The table below lists the elastic constant C12 and elastic constant C44 of 10 crystals that contain tungsten, as calculated with PBEsol in the unnamed plane-wave code. The mean atomic mass is included for reference. It is obtained from the formula, not from the calculations.

| crystal | structure | C12 (GPa) | mean atomic mass (u) | C44 (GPa) |
|---|---|---|---|---|
| WO3 | ReO3 type | 45.97 | 58.0 | 69.86 |
| Al5CuWMo | P4/mmm | 145.48 | 59.8 | 111.44 |
| WMo7N8 | P-6m2 | 222.91 | 60.5 | 242.21 |
| Rb2WCl6 | Fm-3m | 10.80 | 63.1 | 9.34 |
| Zr2WN3 | P-3m1 | 193.43 | 68.1 | 215.76 |
| Nb2WCN2 | P3m1 | 237.93 | 68.3 | 247.20 |
| ZrVWC2 | R3m | 104.45 | 70.0 | 126.34 |
| WSiAs | P4/nmm | 163.27 | 95.6 | 99.38 |
| Al2PtW | P4/mmm | 86.50 | 108.2 | 125.44 |
| Ta3WMo2 | P4/mmm | 176.52 | 153.1 | 67.15 |

- In this set, the elastic constant C12 is highest for Nb2WCN2 and lowest for Rb2WCl6, with values of 237.93 GPa and 10.80 GPa.
- For most entries, a higher elastic constant C44 is accompanied by a higher elastic constant C12.
- An exception is found in Al2PtW and Ta3WMo2: Al2PtW has the higher elastic constant C44 of the two (125.44 GPa against 67.15 GPa), yet its elastic constant C12 is lower than that of Ta3WMo2 (86.50 GPa against 176.52 GPa).
- A mean elastic constant C12 of 218.09 GPa is found for the 3 crystals that contain nitrogen, compared with 104.71 GPa for the rest.